Films that contain calcium: minimum direct gap and ionisation energy

Below are the minimum direct gap and ionisation energy of 14 films that contain calcium. They were calculated with VASP, using r2SCAN.

```
crystal,crystal structure,film,minimum direct gap (eV),ionisation energy (eV)
CaZnF4(001),I4_1/a,11.0 Å,5.775,8.639
CaClF(11-20),P6_3/mmc,7.9 Å,6.167,7.349
CaI2(001),Pnnm,4.5 Å,4.707,7.051
CaCd2C3N6(010),C2/m,16.0 Å,2.958,5.400
Ca2TeSe(11-20),R3m,9.5 Å,2.946,5.390
Ba2CaMoO6(110),Fm-3m,8.8 Å,2.217,5.330
SrCaTe2(001),–,"13 Å, Ca at the surface",2.275,5.121
CaGaGeH(11-20),P3m1,6.2 Å,0.685,4.212
CaCuP(11-20),P6_3/mmc,6.0 Å,0.780,4.203
Ca2PI(11-20),R-3m,4.3 Å,2.058,4.054
CaZrNi2Sb2(11-20),R3m,6.5 Å,0.246,3.939
Ca2AuBi(110),Heusler,10.6 Å,0.551,3.348
CaAs(10-10),P-62m,4.5 Å,0.408,2.841
SrCaSb(100),I4/mmm,4.8 Å,0.571,2.568
```

As a tendency, the minimum direct gap was larger for crystals with a higher ionisation energy. Against this tendency, the minimum direct gap of CaZrNi2Sb2(11-20) (0.246 eV) was smaller than that of SrCaSb(100) (0.571 eV), even though its ionisation energy was higher (3.939 eV against 2.568 eV).